Using SevenNet 0.13.0 with SevenNet-l3i5, we computed the transverse speed of sound, formation energy, maximum zone-centre phonon frequency without LO shift and minimum optical phonon frequency of 14 crystals that contain lead, and the table reports the results.

```
crystal     structure  transverse speed of sound (km/s)  formation energy (eV/atom)  max. phonon at Γ, no LO shift (cm⁻¹)  min. optical phonon at Γ (cm⁻¹)
SrTi2PbO6        Pmm2                             2.506                      -2.730                                 742.8                             66.9
Ba2HfPbO6        I4/m                             1.922                      -2.545                                 712.5                             14.5
ScTaPb2O6        Amm2                             2.193                      -2.354                                 709.2                             41.5
ScNbPb2O6        Amm2                             2.259                      -2.254                                 690.3                             41.1
MgPbTeSe          R3m                             1.746                      -0.717                                 190.3                             49.8
Pb4SeS3          C2/m                             1.783                      -0.546                                 206.2                             23.1
CdPbSeS           R3m                             1.628                      -0.520                                 193.4                             48.1
ZnPb5Se2S4       C2/m                             1.434                      -0.505                                 253.5                            -96.3
Cd4PbSe5         C2/m                             1.869                      -0.497                                 152.0                             35.8
GdAgPb       P6_3/mmc                             1.485                      -0.409                                 140.9                            -71.3
Zr3Hf3AlPb        R-3                             1.524                      -0.182                                 215.1                             44.2
Ge9Pb            Imm2                             1.938                       0.063                                 225.2                             37.3
Si3Pb3N8           R3                             2.278                       0.233                                 883.2                             62.3
IrPb           P6/mmm                             1.379                       0.246                                 142.4                             22.6
```

The values of the transverse speed of sound span a range between IrPb, at 1.379 km/s, and SrTi2PbO6, at 2.506 km/s. As a rule, though not without exceptions, the crystals with the higher transverse speeds of sound also show the higher maximum zone-centre phonon frequencies without LO shift. Cd4PbSe5 runs against this trend. Its transverse speed of sound is higher than that of ZnPb5Se2S4 (1.869 km/s against 1.434 km/s), yet its maximum zone-centre phonon frequency without LO shift is lower (152.0 cm⁻¹ against 253.5 cm⁻¹). For Ba2HfPbO6 and Ge9Pb, the transverse speed of sound is nearly the same, 1.922 km/s and 1.938 km/s, whereas the maximum zone-centre phonon frequency without LO shift differs clearly, 712.5 cm⁻¹ compared with 225.2 cm⁻¹. Taking only the 4 crystals that contain oxygen, the mean transverse speed of sound comes to 2.220 km/s. Over all other entries it is 1.706 km/s.

Negative entries in the table of phonon frequencies correspond to imaginary frequencies. Their presence shows that the structure, as given, is not stable.